Results for crystals of space group P422: lattice parameter c and elastic constant C12

This table contains lattice parameter c and elastic constant C12 of 7 crystals of space group P422, computed at the PET-OMat-S level with UPET.

| crystal | c (Å) | C12 (GPa) |
|---|---|---|
| HfTi2NbO8 | 4.8900 | 143.86 |
| Nb8Ni2SiSb | 5.2203 | 135.77 |
| In8Co2AgAu | 5.5930 | 67.17 |
| TaVSe8 | 6.2675 | 25.04 |
| ZrWSe8 | 6.4245 | 23.93 |
| ZrWS8 | 6.2224 | 23.80 |
| ZrWTe8 | 6.9012 | 13.15 |

HfTi2NbO8 shows the highest elastic constant C12 of the table and ZrWTe8 the lowest. In general, the lattice parameter c is smaller where the elastic constant C12 is higher.

An exception is seen for TaVSe8 and ZrWS8: TaVSe8 has the higher elastic constant C12 of the two (25.04 GPa against 23.80 GPa), yet its lattice parameter c is larger (6.2675 Å against 6.2224 Å). Averaged over the 3 crystals that contain zirconium, the elastic constant C12 is 20.29 GPa. The remaining crystals average 92.96 GPa.